Listed here are 8 crystals that contain nickel, each with its Poisson's ratio and mean nearest-neighbour distance as calculated in SevenNet 0.13.0 at the SevenNet-0 level.

```
crystal,structure,Poisson's ratio,mean nearest-neighbour distance (Å)
MnNiPtRu,Pmmm,0.35,2.58
Al4Ni3Rh,P4/mmm,0.41,2.52
Fe2Ni5Pt,Pmmm,0.37,2.49
Fe2Ni4CuPt,P2/m,0.34,2.47
Ni4Pd,C2/m,0.37,2.47
TiNiSi,P-62m,0.34,2.41
RbNiF3,cubic perovskite,0.30,2.24
NiP2O6,P-31m,0.29,1.77
```

Of all the crystals in the table, Al4Ni3Rh has the highest Poisson's ratio at 0.41, while NiP2O6 has the lowest at 0.29. Sorting the table by mean nearest-neighbour distance shows the Poisson's ratio mostly rising with it, so crystals with a larger mean nearest-neighbour distance usually have a higher Poisson's ratio. One exception to this is MnNiPtRu, which has a larger mean nearest-neighbour distance than Fe2Ni5Pt (2.58 Å against 2.49 Å), yet its Poisson's ratio of 0.35 is lower than the 0.37 of Fe2Ni5Pt.